Here are 11 crystals of two elements. Their mean nearest-neighbour distance and density of states near the Fermi level were calculated with r2SCAN in VASP.

```
crystal             mean nearest-neighbour distance (Å)  DOS within 0.2 eV of the Fermi level (states/eV per atom)
CoW (Pmma)                                         2.58                                                        0.8
Ti3Ge (Pm-3n)                                      2.59                                                        1.4
MgPt (R-3m)                                        2.71                                                        0.4
Ir3W (P6_3/mmc)                                    2.72                                                        0.5
GaBi (zinc blende)                                 2.75                                                        0.1
TiSb (NiAs type)                                   2.81                                                        0.8
AuPt (R-3m)                                        2.83                                                        0.5
ScAl (Fd-3m)                                       2.93                                                        1.1
La2Hg (P6_3/mmc)                                   3.32                                                        1.2
In3Bi (Fm-3m)                                      3.34                                                        0.5
BaCd (CsCl type)                                   3.66                                                        0.7
```

In this set, the mean nearest-neighbour distance shows no clear trend with the density of states near the Fermi level.